### Calculated mean nearest-neighbour distances for crystals that contain hafnium

The values in this table are mean nearest-neighbour distances for 17 crystals that contain hafnium, calculated in UPET 0.3.1 at the PET-OMat-S level. The mean atomic mass is listed for reference. It is fixed by the formula rather than computed.

```
crystal,structure,mean atomic mass (u),mean nearest-neighbour distance (Å)
Hf2Ag,I4/mmm,155.0,3.0223
HfAu,CsCl type,187.7,2.9400
HfTi3,Imm2,80.5,2.9169
Hf4Tl2Sn,Cmmm,177.3,2.8914
HfW2,cubic Laves,182.1,2.8477
HfNiSi2Ge2,F222,73.1,2.6836
HfTiSi2,Pmmm,70.6,2.6805
HfS2,rutile,80.9,2.5120
Zr2HfAlN,Cmcm,80.4,2.3846
HfNbC2,P4/mmm,73.9,2.2818
HfTiCN,P3m1,63.1,2.2330
HfSiS4,I4_1/amd,55.8,2.2174
HfTi2Mo3N6,P3m1,53.8,2.1740
HfAlN2,P-3m1,58.4,2.1420
Hf2TiO6,P-3m1,55.6,2.1261
Hf2NbFeO8,Cmm2,52.8,2.0269
Hf3SiO8,P2/m,57.6,1.9616
```

If you compare mean atomic masses and mean nearest-neighbour distances, the crystals with the higher mean atomic masses mostly also have the larger mean nearest-neighbour distances. An example that does not fit is Hf3SiO8 against HfTi2Mo3N6: 57.6 u against 53.8 u in mean atomic mass, but 1.9616 Å against 2.1740 Å in mean nearest-neighbour distance, so the mean nearest-neighbour distance of Hf3SiO8 is smaller. The mean nearest-neighbour distance is largest for Hf2Ag, with 3.0223 Å, and smallest for Hf3SiO8, with 1.9616 Å.